### Comparison of elastic constant C33, elastic constant C11 and minimum optical phonon frequency across crystals that contain silver

The table below lists the elastic constant C33, elastic constant C11 and minimum optical phonon frequency of 10 crystals that contain silver, as calculated with PET-OMat-S in UPET 0.3.1.

\begin{tabular}{lrrrr}
\hline
crystal & structure & C33 (GPa) & C11 (GPa) & min. optical phonon at Γ (cm⁻¹) \\
\hline
LiAgB2C2 & P-3m1 & 176.83 & 561.07 & -71 \\
Al4Ni2AgRu & P4/mmm & 171.20 & 246.02 & 95 \\
HfTiAg3 & P4mm & 166.58 & 130.63 & 51 \\
InNi3AgBi & P3m1 & 153.03 & 153.24 & 57 \\
CoAg & P4/nmm & 139.04 & 169.82 & 85 \\
Ag2AuSb & P3m1 & 127.26 & 88.06 & 28 \\
CrAgSeS & R3m & 89.94 & 109.36 & 36 \\
Li5AlAgSn & R3m & 87.40 & 77.53 & 97 \\
LaNiAg & P-6m2 & 68.46 & 80.40 & 61 \\
NaLiAg2Se2 & P4mm & 57.47 & 68.96 & 48 \\
\hline
\end{tabular}

The minimum optical phonon frequency and the elastic constant C33 appear to vary independently of each other in this set. The minimum optical phonon frequency ranges from -71 cm⁻¹ for LiAgB2C2 to 97 cm⁻¹ for Li5AlAgSn.

A sign convention is used for the phonon frequencies in the table: an imaginary frequency is given as a negative number. A structure with such a frequency is not stable in the form shown. These calculations say nothing about whether each crystal can be made. Some of the crystals considered exist only on paper.